Calculated density, density of states near the Fermi level and mean nearest-neighbour distance of crystals of space group I-4m2 that contain tin

Calculations with r2SCAN in the unnamed code gave the density, density of states near the Fermi level and mean nearest-neighbour distance of 13 crystals of space group I-4m2 that contain tin. These values are collected in the table.

```
crystal    density (g/cm³)  DOS within 0.2 eV of the Fermi level (states/eV per atom)  mean nearest-neighbour distance (Å)
Si2Sn3C                5.1                                                       0.05                                2.437
Si2GeSnC2              4.9                                                       0.08                                2.084
Si2Ge2SnC              4.8                                                       0.20                                2.254
CuAg2Sn                9.5                                                       0.24                                2.875
GeSn3C2                6.3                                                       0.28                                2.264
SiSn                   5.7                                                       0.38                                2.767
LaGeSn                 6.7                                                       0.39                                2.870
GeSn                   6.9                                                       0.41                                2.847
GaSn                   6.8                                                       0.47                                2.843
SnPb                   9.0                                                       0.51                                3.145
SnBi                   8.8                                                       0.53                                3.182
Ta2Ge2SnC              8.2                                                       0.57                                2.350
V2Ge2SnC               5.8                                                       0.60                                2.253
```

Where the density is higher, the mean nearest-neighbour distance is mostly larger too. Ta2Ge2SnC and LaGeSn break the tendency. With 8.2 g/cm³, the density of Ta2Ge2SnC is higher than the 6.7 g/cm³ of LaGeSn. Its mean nearest-neighbour distance, 2.350 Å, is smaller than the 2.870 Å of LaGeSn. The mean nearest-neighbour distance is largest for SnBi and smallest for Si2GeSnC2. The values are 3.182 Å and 2.084 Å. Calculations of this kind do not show whether all these crystals can be made. Some exist only on paper.